## Crystals of space group Pmm2 that contain ruthenium: minimum optical phonon frequency and Debye temperature

The table lists minimum optical phonon frequency and Debye temperature for 14 crystals of space group Pmm2 that contain ruthenium, calculated with PET-OMat-S in UPET.

```
crystal,min. optical phonon at Γ (cm⁻¹),elastic Debye temperature (K)
MnFeNi5Ru,138.93,467.0
Al3Ni3Ru2,127.84,407.0
CoRhRu2,120.02,473.5
NiIrRu2,117.46,424.2
TiNi3Ru3W,114.51,452.4
CuRu3,107.46,440.8
NbCo2Ru,101.42,465.9
Al4Ni2IrRu,101.37,410.6
NiPdPtRu3,98.64,416.6
Nb3Co2NiRu6,96.62,441.1
CoNiPtRu,93.52,403.3
MnNi4Pt2Ru,92.55,366.4
TiAlRu6,89.56,319.4
CuAuPtRu,74.06,255.9
```

The highest minimum optical phonon frequency belongs to MnFeNi5Ru, at 138.93 cm⁻¹. The lowest belongs to CuAuPtRu, at 74.06 cm⁻¹. In most cases, the higher the Debye temperature, the higher the minimum optical phonon frequency.

One exception: NbCo2Ru, with Debye temperature 465.9 K, has a minimum optical phonon frequency of 101.42 cm⁻¹, while Al3Ni3Ru2, with Debye temperature 407.0 K, has 127.84 cm⁻¹. So NbCo2Ru has the higher Debye temperature but its minimum optical phonon frequency is lower. The mean minimum optical phonon frequency is 89.69 cm⁻¹ among the 4 crystals that contain platinum and 111.52 cm⁻¹ among the others. The Debye temperature of Al3Ni3Ru2 (407.0 K) is close to that of Al4Ni2IrRu (410.6 K). Their minimum optical phonon frequencies differ clearly: 127.84 cm⁻¹ against 101.37 cm⁻¹.